We calculated the volume per atom and density of 11 crystals of space group P-6m2 that contain iodine with PBEsol in VASP 6.6.1, and the results are listed below. We did not calculate the mean atomic mass. It is simply worked out from the chemical formula.

| crystal | volume per atom (Å³) | density (g/cm³) | mean atomic mass (u) |
|---|---|---|---|
| Mg2MoIN2 | 15.32 | 5.412 | 49.9 |
| Tl3IBr2 | 36.85 | 6.758 | 150.0 |
| Zn2AsI | 21.73 | 6.353 | 83.1 |
| Ag3IBr2 | 24.68 | 6.844 | 101.7 |
| La2Ni2I | 24.84 | 6.981 | 104.4 |
| CsRbMg2I3Br3 | 36.21 | 4.070 | 88.7 |
| ScNbI2N2 | 19.28 | 6.023 | 69.9 |
| Sn2SbI | 32.72 | 6.166 | 121.5 |
| Li2TaNbP2I2 | 19.57 | 6.400 | 75.4 |
| Cu2IN | 17.76 | 6.265 | 67.0 |
| ScCu2IN2 | 14.10 | 6.419 | 54.5 |

On the whole, crystals with a higher mean atomic mass also have a larger volume per atom, though not every pair follows this. Not all crystals follow this pattern. The mean atomic mass is higher for La2Ni2I (104.4 u) than for CsRbMg2I3Br3 (88.7 u), whereas the volume per atom of La2Ni2I (24.84 Å³) is smaller than that of CsRbMg2I3Br3 (36.21 Å³).

The 3 crystals that contain bromine have a mean volume per atom of 32.58 Å³. The others average 20.66 Å³. No crystal here goes above the volume per atom of Tl3IBr2, which is 36.85 Å³, or below that of ScCu2IN2, which is 14.10 Å³.